For 14 crystals of space group C2/m that contain iron, density and volume per atom were computed with VASP at the r2SCAN level and are collected below. The formula alone determines the mean atomic mass listed in the table.

| crystal | density (g/cm³) | volume per atom (Å³) | mean atomic mass (u) |
|---|---|---|---|
| MgFeO2 | 4.9 | 9.53 | 28 |
| MnFe3 | 9.2 | 10.04 | 56 |
| Al2FeRuO6 | 4.2 | 12.14 | 31 |
| FeH4Cl2O2 | 2.4 | 12.26 | 18 |
| FeRuBi2O6 | 8.8 | 12.70 | 67 |
| TaFePb2O6 | 9.7 | 12.79 | 75 |
| ScFeAu2O4 | 8.8 | 13.16 | 70 |
| Zn13Fe | 7.7 | 13.94 | 65 |
| Fe3Ni2AgPt6 | 15.4 | 14.09 | 130 |
| CaFeClO2 | 3.3 | 16.37 | 33 |
| Ti4FeS8 | 3.8 | 17.00 | 39 |
| FeCo2Se4 | 6.7 | 17.22 | 70 |
| CaFeBrO2 | 4.0 | 17.34 | 42 |
| FeSe4 | 6.1 | 20.37 | 74 |

Densities range from 2.4 g/cm³ for FeH4Cl2O2 to 15.4 g/cm³ for Fe3Ni2AgPt6. The data show a tendency for mean atomic mass to be higher where density is higher. An exception is MnFe3, whose density of 9.2 g/cm³ exceeds that of FeSe4 (6.1 g/cm³), yet whose mean atomic mass (56 u) is lower than that of FeSe4 (74 u). FeSe4 is less dense than MnFe3 despite its heavier atoms because each atom takes up more room, 20.37 Å³ against 10.04 Å³. Density is mean atomic mass divided by volume per atom, so the larger volume accounts for the difference. An additional deviation involves MgFeO2 and Ti4FeS8. Despite a higher density of 4.9 g/cm³ against 3.8 g/cm³ for Ti4FeS8, MgFeO2 has a mean atomic mass of 28 u, which is lower than the value of 39 u for Ti4FeS8. Although its atoms are heavier, Ti4FeS8 is the less dense of the two. The reason is its larger volume per atom, 17.00 Å³ against 9.53 Å³ for MgFeO2, since density equals mean atomic mass over volume per atom.

These results do not establish that every crystal listed can be made, and some are known only from calculations.